## Minimum direct gap, volume per atom and effective electron mass across crystals that contain lanthanum

Here we give the minimum direct gap, volume per atom and effective electron mass for 10 crystals that contain lanthanum. These are calculated values, obtained with r2SCAN in VASP 6.6.1.

```json
[
  {"crystal": "La2ScAlSe6 (P4/mmm)", "minimum direct gap (eV)": 1.1, "volume per atom (Å³)": 25.205, "electron mass (mₑ)": 0.38},
  {"crystal": "La3AgSiS7 (P6_3)", "minimum direct gap (eV)": 2.4, "volume per atom (Å³)": 23.072, "electron mass (mₑ)": 1.03},
  {"crystal": "LaScB2S6 (R-3)", "minimum direct gap (eV)": 2.4, "volume per atom (Å³)": 22.043, "electron mass (mₑ)": 1.06},
  {"crystal": "Li3LaBiP (P3m1)", "minimum direct gap (eV)": 1.2, "volume per atom (Å³)": 21.215, "electron mass (mₑ)": 0.42},
  {"crystal": "LaAuO2 (Pnnm)", "minimum direct gap (eV)": 2.6, "volume per atom (Å³)": 17.034, "electron mass (mₑ)": 0.42},
  {"crystal": "LaLuO3 (C2/m)", "minimum direct gap (eV)": 4.4, "volume per atom (Å³)": 14.727, "electron mass (mₑ)": 1.25},
  {"crystal": "LaInO3 (Pnma)", "minimum direct gap (eV)": 3.5, "volume per atom (Å³)": 14.104, "electron mass (mₑ)": 0.47},
  {"crystal": "La2ScInO6 (R3)", "minimum direct gap (eV)": 5.0, "volume per atom (Å³)": 13.874, "electron mass (mₑ)": 0.94},
  {"crystal": "LaScAl2O6 (P-3m1)", "minimum direct gap (eV)": 4.3, "volume per atom (Å³)": 11.844, "electron mass (mₑ)": 2.23},
  {"crystal": "La2YAl3O9 (Cmmm)", "minimum direct gap (eV)": 4.0, "volume per atom (Å³)": 10.550, "electron mass (mₑ)": 0.53}
]
```

The largest volume per atom in the table, 25.205 Å³, is found for La2ScAlSe6. At the other end, La2YAl3O9 has the smallest volume per atom, 10.550 Å³. There is a general trend for the minimum direct gap to fall as the volume per atom rises, although it does not hold for every crystal. The rule does not hold for every pair. Although LaLuO3 has the larger volume per atom (14.727 Å³, compared with 10.550 Å³ for La2YAl3O9), its minimum direct gap of 4.4 eV is larger than the 4.0 eV of La2YAl3O9. If we split the table into crystals that contain oxygen and those that do not, the 6 in the first group have a mean volume per atom of 13.689 Å³ and the rest a mean of 22.884 Å³.